Using the unnamed code and LDA, the density, band gap and volume per atom were calculated for 9 crystals of space group P-4m2. The results are tabulated below. The mean atomic mass requires no calculation beyond the chemical formula of each crystal.

| crystal | density (g/cm³) | band gap (eV) | mean atomic mass (u) | volume per atom (Å³) |
|---|---|---|---|---|
| GaAlSb2 | 5.029 | 0.4 | 85.06 | 28.08 |
| ZnCdTe2 | 6.031 | 0.8 | 108.25 | 29.81 |
| GaAlP2 | 3.320 | 1.4 | 39.66 | 19.84 |
| La2Mn3AuSi4 | 7.471 | 0.0 | 75.19 | 16.71 |
| TlCuSnN2 | 8.092 | 0.0 | 82.93 | 17.02 |
| GaAlN2 | 4.867 | 3.1 | 31.18 | 10.64 |
| Ga2AsP | 4.910 | 1.1 | 61.34 | 20.74 |
| GaAlAs2 | 4.619 | 1.0 | 61.64 | 22.16 |
| AlGa2AsN4 | 5.247 | 0.0 | 37.17 | 11.76 |

The volume per atom is largest for ZnCdTe2 and smallest for GaAlN2, with values of 29.81 Å³ and 10.64 Å³ respectively. Taken as a whole, the entries with a higher mean atomic mass also show a larger volume per atom in most cases. One departure concerns La2Mn3AuSi4 and GaAlP2. The mean atomic mass is 75.19 u for La2Mn3AuSi4 and 39.66 u for GaAlP2, while the volume per atom is 16.71 Å³ and 19.84 Å³ respectively, so the volume per atom of La2Mn3AuSi4 is smaller despite the higher mean atomic mass.

LDA usually gives volumes slightly smaller than measured ones, and so densities that are slightly too high.